Iodine-doped crystals: substitution energy, distance to the site's neighbours and change in volume per atom

Calculations with MACE-MPA-0+D3(BJ) in MACE gave substitution energy, distance to the site's neighbours and change in volume per atom for 18 iodine-doped crystals. The results are listed below.

| crystal | crystal structure | defect | substitution energy (eV) | mean distance to neighbours (Å) | change in volume (%) |
|---|---|---|---|---|---|
| Ga2SeS | R3m | I-doped, cell of 28 atoms | 0.328 | 2.74 | 0.303 |
| Sb2Se3 | Pnma | I-doped, cell of 40 atoms | -0.295 | 3.17 | 1.595 |
| ZrHf3Se3S5 | Pm | I-doped, cell of 24 atoms | 0.507 | 2.95 | 3.096 |
| Sb2TeSe2 | R3m | I-doped, cell of 35 atoms | -0.482 | 3.15 | 1.354 |
| BiSbTe2Se | R3m | I-doped, cell of 30 atoms | -0.329 | 3.20 | 2.522 |
| MoSeS | Cm | I-doped, cell of 24 atoms | 1.212 | 2.74 | 4.561 |
| SnSe2 | CdI2 type | I-doped, cell of 27 atoms | -0.336 | 3.05 | 3.462 |
| WSeS | P-3m1 | I-doped, cell of 24 atoms | 1.027 | 2.71 | 2.797 |
| HfS2 | CdI2 type | I-doped, −3% biaxial strain in the (0001) plane, cell of 27 atoms | 0.528 | 2.91 | 3.303 |
| Cd5TeSeS3 | R3m | I-doped, cell of 40 atoms | -0.450 | 3.00 | 0.080 |
| HfSnSe4 | P-3m1 | I-doped, cell of 24 atoms | 0.089 | 2.98 | 2.248 |
| WMoSe2S2 | P3m1 | I-doped, cell of 24 atoms | 0.837 | 2.76 | 3.060 |
| GaInSeS | R3m | I-doped, cell of 28 atoms | -0.127 | 2.80 | 0.097 |
| Bi2Te2S | R-3m | I-doped, cell of 35 atoms | -0.550 | 3.22 | 0.841 |
| CuBiSCl2 | Cmcm | I-doped, cell of 30 atoms | 0.446 | 2.69 | 3.603 |
| Ga4SeS3 | P3m1 | I-doped, cell of 32 atoms | 0.371 | 2.72 | 0.420 |
| KLiTe | P4/nmm | I-doped, −1% biaxial strain in the (001) plane, cell of 24 atoms | -0.081 | 3.12 | 2.695 |
| ScSbTeSe2 | R3m | I-doped, cell of 35 atoms | 0.525 | 3.12 | 1.282 |

Sorted by substitution energy, the crystals show a mostly falling distance to the site's neighbours. A crystal with a higher substitution energy usually has a smaller distance to the site's neighbours. Compare I-doped ScSbTeSe2 and I-doped GaInSeS. For I-doped ScSbTeSe2, the substitution energy is 0.525 eV, for I-doped GaInSeS it is -0.127 eV. So the substitution energy of I-doped ScSbTeSe2 is higher. But the distance to the site's neighbours of I-doped ScSbTeSe2, 3.12 Å, is larger than that of I-doped GaInSeS, 2.80 Å. I-doped HfS2 and I-doped Ga4SeS3 likewise do not follow the tendency. For I-doped HfS2, the substitution energy is 0.528 eV. For I-doped Ga4SeS3, it is 0.371 eV. The distance to the site's neighbours is 2.91 Å for I-doped HfS2 and 2.72 Å for I-doped Ga4SeS3. So I-doped HfS2 has the higher substitution energy, but its distance to the site's neighbours is larger. For the 6 crystals that contain tellurium, the substitution energy averages -0.228 eV. For the remaining crystals it averages 0.382 eV.

The defects carry no charge. Their energies assume atoms are exchanged with the pure elements.